# Status of the work function and density of states near the Fermi level calculations for films with (110) faces

This report covers 14 films with (110) faces. For each of them I calculated the work function and density of states near the Fermi level with PBE in SIESTA, and the table gives the values. Before these calculations, the structures had been relaxed with PBEsol.

```
crystal,crystal structure,film,work function (eV),DOS within 0.2 eV of the Fermi level (states/eV per atom)
Ti2SnBrN3(110),P4/mmm,8.6 Å,4.2,0.28
Ga2RhRu(110),Heusler,10.6 Å,4.5,0.46
CuAu2Sn(110),P4mm,5.0 Å,4.6,0.49
CoAg(110),P4/nmm,7.7 Å,4.2,0.61
HfTiSi2Ge2(110),F222,4.3 Å,4.3,0.64
Ti2Si3Ge(110),C222_1,6.0 Å,4.5,0.78
MnGa(110),P4/mmm,5.7 Å,4.4,0.79
TiNbRu2(110),P4/mmm,4.3 Å,4.0,0.82
TiMoN(110),I4_1md,7.4 Å,3.0,0.83
NiMo(110),P4/mmm,11.1 Å,4.0,1.01
AlFeCo2(110),Heusler,4.0 Å,4.5,1.03
Nb3Co2Mo(110),Fmm2,8.5 Å,3.8,1.15
Rh(110),fcc,10.7 Å,4.3,1.59
CoRu(110),P4/mmm,10.8 Å,4.6,1.60
```

Among these results, Ti2SnBrN3(110) has the lowest density of states near the Fermi level (0.28 states/eV per atom) and CoRu(110) the highest density of states near the Fermi level (1.60 states/eV per atom). In this table, the work function and the density of states near the Fermi level show no clear connection.